**Mean nearest-neighbour distance and surface energy of films with (100) faces: calculated values**

Using UPET 0.3.1 with PET-OMat-S, I calculated the mean nearest-neighbour distance and surface energy of 13 films with (100) faces, and these are the values.

```
crystal	crystal structure	film	mean nearest-neighbour distance (Å)	surface energy (J/m²)
ZnCd2S3(100)	C2	12.0 Å	2.409	0.4
Na5I2Cl3(100)	C2/m	18.4 Å	2.827	0.2
NiPdGe2(100)	Pmn2_1	7.1 Å	2.392	1.1
Al2GaAs3(100)	I-4m2	6.0 Å	2.467	0.7
CaSi(100)	Cmcm	9.0 Å	2.720	0.9
Al2W(100)	Cmmm	7.3 Å	2.660	1.7
Al4CuAu(100)	I422	12.3 Å	2.562	1.0
TaVP2(100)	Imm2	6.5 Å	2.381	2.5
ZrVNi4(100)	C2/m	11.7 Å	2.486	2.1
AlGa2As2P(100)	I-4m2	7.9 Å	2.415	0.7
AlGaInN3(100)	P2_1	9.8 Å	1.922	1.8
TiSiO4(100)	Cmmm	12.6 Å	1.792	0.6
B3Sb2As(100)	Imm2	5.4 Å	2.116	1.2
```

The surface energy ranges from 0.2 J/m² for Na5I2Cl3(100) to 2.5 J/m² for TaVP2(100). Knowing the mean nearest-neighbour distance of a crystal here says little about its surface energy. With a mean nearest-neighbour distance of 2.467 Å for Al2GaAs3(100) and 2.486 Å for ZrVNi4(100), the two are close, yet the surface energy differs clearly: 0.7 J/m² against 2.1 J/m².